## Calculated density and bulk modulus across crystals that contain arsenic

Using VASP with LDA, we calculated the density and bulk modulus of 12 crystals that contain arsenic, and the results are collected in the table. Values of mean atomic mass follow from the formula alone.

```
crystal             density (g/cm³)  mean atomic mass (u)  bulk modulus (GPa)
WAs (I4_1md)                 13.574                   129              230.28
In3SbAsP (Imm2)               5.557                    95               57.72
In3As2P (Imm2)                5.471                    88               63.29
AsPI6 (R3)                    5.416                   108               18.80
Ga3SbAsP (Imm2)               5.251                    73               71.18
AlGaIn2As4 (Pmm2)             5.249                    78               66.87
In3AsP2 (I-4m2)               5.189                    80               67.04
Ga5SbAs2P2 (I-4m2)            5.123                    68               75.30
AlGa2As3 (P3m1)               4.870                    65               74.98
Al3Ga3As5P (P3m1)             4.399                    58               77.51
Al2AsP (P-6m2)                3.978                    40              102.66
Al5SbAs3P (R3m)               3.673                    51               72.41
```

At 13.574 g/cm³, the density of WAs is the highest listed. Al5SbAs3P sits at the other end with 3.673 g/cm³. Density and mean atomic mass tend to rise together here: where the density is higher, the mean atomic mass is usually higher too.

Ga3SbAsP and In3AsP2 run against this tendency: Ga3SbAsP has the higher density of the two (5.251 g/cm³ against 5.189 g/cm³), yet its mean atomic mass is lower (73 u against 80 u). Crystals that contain phosphorus, 9 in all, reach a mean density of 4.895 g/cm³. The remaining ones come to 7.898 g/cm³.